For 7 crystals of three elements I computed the maximum zone-centre phonon frequency without LO shift, effective hole mass and minimum optical phonon frequency with rev-vdW-DF2 in VASP. The table gives the results.

| crystal | structure | max. phonon at Γ, no LO shift (cm⁻¹) | hole mass (mₑ) | min. optical phonon at Γ (cm⁻¹) |
|---|---|---|---|---|
| Mg3GeO4 | Cm | 602.2 | 1.8 | -149 |
| Ga2Ge2O5 | P-3m1 | 493.7 | 1.1 | -158 |
| BaSnO2 | Pma2 | 479.8 | 0.6 | -217 |
| Y2Ge2O5 | P-3m1 | 469.2 | 1.6 | -190 |
| SnSeS | P6_3mc | 310.2 | 0.8 | 23 |
| ZrSeS | P3m1 | 304.6 | 0.3 | 115 |
| Pb2Bi2Se5 | P-3m1 | 165.5 | 0.2 | 28 |

The largest effective hole mass I found is that of Mg3GeO4 (1.8 mₑ). The smallest effective hole mass is that of Pb2Bi2Se5 (0.2 mₑ). As a tendency, I see a higher maximum zone-centre phonon frequency without LO shift in the crystals whose effective hole mass is larger. This does not hold for Y2Ge2O5 and Ga2Ge2O5. With 1.6 mₑ against 1.1 mₑ, Y2Ge2O5 has the larger effective hole mass, yet its maximum zone-centre phonon frequency without LO shift is lower: 469.2 cm⁻¹ against 493.7 cm⁻¹. Taking the 3 crystals that contain germanium separately, I get a mean effective hole mass of 1.5 mₑ. The other crystals average 0.5 mₑ.

The phonon frequencies below include negative values where the frequency is imaginary. For those structures, this form is not stable.